The minimum direct gap, effective hole mass and effective electron mass shown for these 12 crystals of space group P3m1 come from LDA calculations run in FLEUR MaX-R8.1. Structural relaxation preceded these calculations and used PBE+D3(BJ). Mean atomic masses come from the chemical formulas, not from the calculations.

```
crystal     minimum direct gap (eV)  hole mass (mₑ)  electron mass (mₑ)  mean atomic mass (u)
CdPbI4                          2.0             0.9               0.486                137.87
LaAlTe3                         0.5             0.5               0.166                109.74
Hf2SeS3                         1.2             0.3               0.506                 88.69
ZrPI                            1.6             0.9               0.665                 83.03
GaIn3Se2S2                      0.4             0.2               0.111                 79.53
In4SeS3                         0.4             0.2               0.091                 79.30
Hf2Sn2SeS7                      1.0             0.5               0.416                 74.82
Ga3InSe2S2                      0.7             0.2               0.112                 68.26
ZrSeS                           1.1             0.3               0.489                 67.42
Sn3SeS5                         1.0             0.5               0.344                 66.16
ZrHfSn2S8                       1.4             0.8               0.583                 63.63
Mo2SeS3                         1.3             0.8               0.546                 61.18
```

At 0.665 mₑ, the effective electron mass of ZrPI is the largest in the table. That of In4SeS3, at 0.091 mₑ, is the smallest. In most cases, a crystal with a larger minimum direct gap also has a larger effective electron mass.

One exception is CdPbI4. It has a larger minimum direct gap than Mo2SeS3, 2.0 eV against 1.3 eV, but a smaller effective electron mass, 0.486 mₑ against 0.546 mₑ. Averaged over the 3 crystals that contain indium, the effective electron mass is 0.105 mₑ, against 0.467 mₑ for the rest.